Table of electron affinity and band gap for films that contain hafnium

Calculated values of electron affinity and band gap are given for 16 films that contain hafnium. All calculations were carried out in GPAW 26.7.0 at the LDA level. The crystal structures used here had previously been relaxed with PBEsol.

| crystal | crystal structure | film | electron affinity (eV) | band gap (eV) |
|---|---|---|---|---|
| Hf3Sn3S10O2(110) | – | 8 Å, O at the surface | 5.4 | 0.694 |
| Zr3Hf2O10(001) | – | 8 Å, Hf at the surface | 2.6 | 3.087 |
| Zr4HfO10(101) | I4/m | 8.5 Å | 2.8 | 3.843 |
| Hf3Sn3Se2S10(110) | – | 8 Å, Se at the surface | 5.6 | 0.663 |
| Zr2Hf3O10(100) | – | 9 Å, Zr at the surface | 2.6 | 2.869 |
| HfTiO4(100) | C2/m | 15.1 Å | 4.3 | 2.030 |
| ZrHfSO3(010) | – | 10 Å, S at the surface | 4.9 | 2.268 |
| HfSO(001) | P2_13 | 5.6 Å | 3.5 | 2.512 |
| Hf3Sn3Te2S10(110) | – | 8 Å, Te at the surface | 5.5 | 0.258 |
| Hf3Sn2O10(100) | – | 9 Å, Sn at the surface | 5.5 | 0.396 |
| ZrHfSeO3(010) | – | 10 Å, Se at the surface | 4.8 | 1.819 |
| Hf3Ti2O10(100) | – | 9 Å, Ti at the surface | 4.9 | 1.432 |
| ZrHfO4(010) | P2_1/m | 7.1 Å | 3.0 | 3.327 |
| HfO2(001) | P2_1/c | 7.8 Å | 3.4 | 4.109 |
| HfSnS4(110) | – | 8 Å, S at the surface | 5.5 | 0.819 |
| HfSnS3(010) | Pnma | 7.4 Å | 4.6 | 1.515 |

In general, the band gap is smaller where the electron affinity is larger. This does not hold for HfO2(001) compared with Zr2Hf3O10(100). With a larger electron affinity, 3.4 eV versus 2.6 eV, HfO2(001) nonetheless has a larger band gap, 4.109 eV versus 2.869 eV. For the subset of 6 crystals that contain tin, the average electron affinity amounts to 5.3 eV, whereas the other crystals average 3.7 eV.